**Calculated values: elastic constant C11 and volume per atom of crystals of two elements**

Listed below are the elastic constant C11 and volume per atom of 13 crystals of two elements. All values were calculated with r2SCAN in the unnamed plane-wave code.

| crystal | C11 (GPa) | volume per atom (Å³) |
|---|---|---|
| HfO2 (P4_2/nmc) | 396.0 | 11.09 |
| TaC (zinc blende) | 347.5 | 13.93 |
| PdIr3 (Cu3Au type) | 480.0 | 14.35 |
| SiO2 (I-42d) | 89.5 | 14.89 |
| ZnS (wurtzite) | 127.7 | 19.59 |
| LaPt2 (cubic Laves) | 223.8 | 19.95 |
| ScAs (rock salt) | 205.3 | 20.51 |
| RuTe2 (Pa-3) | 264.5 | 22.28 |
| CeS (rock salt) | 241.6 | 22.98 |
| CuTe (zinc blende) | 67.4 | 24.90 |
| LaAl (CsCl type) | 71.2 | 27.69 |
| MgTe (R3m) | 56.9 | 33.80 |
| CdTe (R3m) | 60.0 | 35.27 |

In general, the volume per atom is smaller for crystals whose elastic constant C11 is higher. Compared with SiO2, RuTe2 has the higher elastic constant C11 (264.5 GPa against 89.5 GPa), yet its volume per atom is larger, at 22.28 Å³ against 14.89 Å³.